**Computed substitution energy and distance to the site's neighbours for bismuth-doped crystals**

Below are 13 bismuth-doped crystals with their substitution energy and distance to the site's neighbours. All values were calculated with PBEsol in the unnamed plane-wave code.

```
crystal      crystal structure                      defect  substitution energy (eV)  mean distance to neighbours (Å)
LuSc2F9                   Cmmm  Bi-doped, cell of 24 atoms                       6.6                            2.228
ZrO2                    P2_1/c  Bi-doped, cell of 48 atoms                       8.2                            2.264
In4CuAg3Te8                P-4  Bi-doped, cell of 32 atoms                       1.1                            2.788
Ti3MoCN3                  Amm2  Bi-doped, cell of 32 atoms                       5.8                            2.288
Cu2HgSiTe4               I-42m  Bi-doped, cell of 32 atoms                       1.0                            2.676
Cu4SeO                   P-43m  Bi-doped, cell of 24 atoms                       1.8                            2.552
Nb3Sn                    Pm-3n  Bi-doped, cell of 32 atoms                       0.7                            2.973
SiGe               zinc blende  Bi-doped, cell of 54 atoms                       1.4                            2.677
ZrHfTi2S8                   Pm  Bi-doped, cell of 24 atoms                       3.9                            2.744
NiPdSiGe                    Pm  Bi-doped, cell of 32 atoms                       1.5                            2.753
Ta3CN2                     R32  Bi-doped, cell of 24 atoms                       6.0                            2.465
Sn4Pb2Se3S3                 Pm  Bi-doped, cell of 24 atoms                       1.8                            3.059
Mo3Sn                    Pm-3n  Bi-doped, cell of 32 atoms                       1.7                            2.866
```

If you compare two crystals, the one with the higher substitution energy usually has the smaller distance to the site's neighbours. There are exceptions, such as Bi-doped Sn4Pb2Se3S3 compared with Bi-doped Cu2HgSiTe4. The substitution energy is higher for Bi-doped Sn4Pb2Se3S3, at 1.8 eV rather than 1.0 eV, and yet the distance to the site's neighbours is larger, at 3.059 Å rather than 2.676 Å. The 3 crystals that contain tin have a mean distance to the site's neighbours of 2.966 Å, compared with 2.543 Å for the rest. All defects here are neutral, with energies given for exchange of atoms with the pure elements.